The table below lists the band gap, electron affinity and ionisation energy of 13 films with (100) faces, which I calculated with PBE0@PBE in GPAW. I did not relax the structures with the method used for these numbers. They were relaxed with PBE first.

\begin{tabular}{lrrrrr}
\hline
crystal & crystal structure & film & band gap (eV) & electron affinity (eV) & ionisation energy (eV) \\
\hline
SiGeO4(100) & Cmmm & 12.3 Å & 5.073 & 4.78 & 9.9 \\
Tl2CdSnTe4(100) & I-42m & 4.3 Å & 1.873 & 4.03 & 5.9 \\
Al2SeS(100) & Pmn2\_1 & 7.5 Å & 2.999 & 3.77 & 6.8 \\
GaAlAs2(100) & C2 & 14.2 Å & 2.136 & 3.73 & 5.9 \\
AlIn2As3(100) & I-4m2 & 8.5 Å & 2.209 & 3.51 & 5.7 \\
SiO2(100) & rutile & 12.7 Å & 7.275 & 3.07 & 10.3 \\
MgZnO2(100) & Pmn2\_1 & 6.6 Å & 4.658 & 2.99 & 7.6 \\
BAsO4(100) & I-4 & 4.6 Å & 5.415 & 2.66 & 8.1 \\
ZrO2(100) & Pca2\_1 & 5.3 Å & 6.383 & 2.51 & 8.9 \\
HfO2(100) & Pca2\_1 & 10.5 Å & 6.669 & 2.01 & 8.7 \\
MgSiN2(100) & Pna2\_1 & 8.0 Å & 4.123 & 1.98 & 6.1 \\
Al2O3(100) & C2/m & 11.6 Å & 6.822 & 1.88 & 8.7 \\
YClO(100) & P4/nmm & 7.8 Å & 6.592 & 1.07 & 7.7 \\
\hline
\end{tabular}

The band gap ranges from 1.873 eV for Tl2CdSnTe4(100) to 7.275 eV for SiO2(100). Sorting by ionisation energy roughly sorts by band gap too, since higher ionisation energies tend to come with larger band gaps. An exception is SiGeO4(100): its ionisation energy is higher than that of YClO(100) (9.9 eV against 7.7 eV), yet its band gap is smaller (5.073 eV against 6.592 eV). Among the entries, 8 crystals contain oxygen. Their mean band gap is 6.111 eV, while the others average 2.668 eV.